# Calculated band gaps for crystals that contain indium

This table contains calculated values of band gaps for 11 crystals that contain indium. The calculations used PBE0 and were carried out in VASP. Structures used in these calculations had been relaxed with r2SCAN. The column for mean atomic mass is derived from the composition alone.

| crystal | structure | mean atomic mass (u) | band gap (eV) |
|---|---|---|---|
| AlInCu2O4 | P2/m | 41.6 | 3.280 |
| Y2Al3InN6 | C2/m | 38.1 | 3.247 |
| YSc4In3N8 | Pm | 45.3 | 2.767 |
| AlGa2InAs4 | P3m1 | 72.6 | 1.737 |
| AlIn5N6 | Cm | 57.1 | 1.628 |
| AlIn2Sb3 | C222 | 103.7 | 1.466 |
| AlIn5As5P | Pm | 83.9 | 1.434 |
| AlIn3Te4 | Cmcm | 110.2 | 1.373 |
| AlIn5Sb6 | Cm | 111.0 | 1.131 |
| LaInAg2Se2O2 | P4mm | 82.4 | 0.685 |
| In5As4N | I-4m2 | 88.8 | 0.469 |

On the whole, band gap decreases as mean atomic mass increases. Entries with a higher mean atomic mass mostly show a smaller band gap. Compare AlIn2Sb3 (mean atomic mass 103.7 u, band gap 1.466 eV) with LaInAg2Se2O2 (mean atomic mass 82.4 u, band gap 0.685 eV). Here the crystal with the higher mean atomic mass has the larger band gap. Another exception occurs for AlIn3Te4 relative to In5As4N. Mean atomic mass: 110.2 u for AlIn3Te4, 88.8 u for In5As4N, so the mean atomic mass of AlIn3Te4 is higher. Band gap: 1.373 eV for AlIn3Te4, 0.469 eV for In5As4N, so the band gap of AlIn3Te4 is larger. Of all entries, AlInCu2O4 has the largest band gap, 3.280 eV, and In5As4N the smallest, 0.469 eV.